We calculated the surface energy and mean nearest-neighbour distance of 7 films with (001) faces. The method was MACE-MPA-0, and the program was MACE 0.3.16. The results fill the table below.

```
crystal	crystal structure	film	surface energy (J/m²)	mean nearest-neighbour distance (Å)
VB(001)	Cmcm	4.5 Å	3.76	1.9544
Fe(001)	bcc	12.7 Å	2.50	2.4763
Co(001)	Fd-3m	4.3 Å	2.47	2.2944
IrO2(001)	rutile	4.8 Å	2.08	1.8929
SiO2(001)	P4_12_12	10.7 Å	1.89	1.6017
MgO(001)	rock salt	12.7 Å	0.70	2.1237
AuSb2(001)	Pa-3	13.6 Å	0.34	2.7669
```

In this set, the mean nearest-neighbour distance does not track the surface energy. The two seem unrelated. The surface energy ranges from 0.34 J/m² for AuSb2(001) up to 3.76 J/m² for VB(001).